# Films with (11-20) faces and their mean nearest-neighbour distance, electron affinity and surface energy

This table collects mean nearest-neighbour distance, electron affinity and surface energy for 8 films with (11-20) faces, each calculated with PBE in the unnamed code.

```json
[
  {"crystal": "Cs4PBr(11-20)", "crystal structure": "R-3m", "film": "15.6 Å", "mean nearest-neighbour distance (Å)": 3.4880, "electron affinity (eV)": 1.88, "surface energy (J/m²)": 0.1},
  {"crystal": "Cd3Hg2Se2S3(11-20)", "crystal structure": "R3m", "film": "8.6 Å", "mean nearest-neighbour distance (Å)": 2.5365, "electron affinity (eV)": 4.59, "surface energy (J/m²)": 0.2},
  {"crystal": "CdHgS2(11-20)", "crystal structure": "R3m", "film": "10.5 Å", "mean nearest-neighbour distance (Å)": 2.5260, "electron affinity (eV)": 4.80, "surface energy (J/m²)": 0.3},
  {"crystal": "Ga2SbP(11-20)", "crystal structure": "R3m", "film": "4.1 Å", "mean nearest-neighbour distance (Å)": 2.4045, "electron affinity (eV)": 3.75, "surface energy (J/m²)": 0.3},
  {"crystal": "Li4CuAgSb2(11-20)", "crystal structure": "R3m", "film": "6.9 Å", "mean nearest-neighbour distance (Å)": 2.6419, "electron affinity (eV)": 3.56, "surface energy (J/m²)": 0.5},
  {"crystal": "GaInAsN(11-20)", "crystal structure": "R3m", "film": "5.7 Å", "mean nearest-neighbour distance (Å)": 2.1016, "electron affinity (eV)": 4.69, "surface energy (J/m²)": 0.6},
  {"crystal": "ScInN2(11-20)", "crystal structure": "P3m1", "film": "5.3 Å", "mean nearest-neighbour distance (Å)": 2.0616, "electron affinity (eV)": 3.51, "surface energy (J/m²)": 1.4},
  {"crystal": "Y2O3(11-20)", "crystal structure": "P-3m1", "film": "5.5 Å", "mean nearest-neighbour distance (Å)": 2.1859, "electron affinity (eV)": 1.71, "surface energy (J/m²)": 1.5}
]
```

Y2O3(11-20) and Cs4PBr(11-20) mark the two ends of the range in surface energy, with 1.5 J/m² and 0.1 J/m². Crystals with a higher surface energy mostly have a smaller mean nearest-neighbour distance. The trend does not hold for Li4CuAgSb2(11-20) and CdHgS2(11-20). Although the surface energy of Li4CuAgSb2(11-20) is higher (0.5 J/m² versus 0.3 J/m²), its mean nearest-neighbour distance is larger (2.6419 Å versus 2.5260 Å).